For 9 crystals of space group I-42d, we calculated the volume per atom and band gap with PBEsol, using VASP, and collect the results in the following table.

| crystal | volume per atom (Å³) | band gap (eV) |
|---|---|---|
| ScAlN2 | 12.263 | 2.622 |
| TiS2 | 24.080 | 1.364 |
| GeSnN2 | 14.168 | 0.000 |
| KGaTe2 | 35.210 | 1.309 |
| LiAlSe2 | 22.934 | 2.900 |
| GeSnP2 | 21.580 | 0.000 |
| GeSnAs2 | 23.962 | 0.000 |
| GaAgO2 | 13.389 | 0.000 |
| YCuTe2 | 31.980 | 1.033 |

The volume per atom ranges from 12.263 Å³ for ScAlN2 to 35.210 Å³ for KGaTe2. For these crystals, the volume per atom and the band gap appear to vary independently of each other. TiS2 and GeSnAs2 have nearly the same volume per atom (24.080 Å³ and 23.962 Å³), but their band gap differs clearly: 1.364 eV for TiS2 and 0.000 eV for GeSnAs2.

With PBEsol, calculated band gaps tend to be smaller than measured values.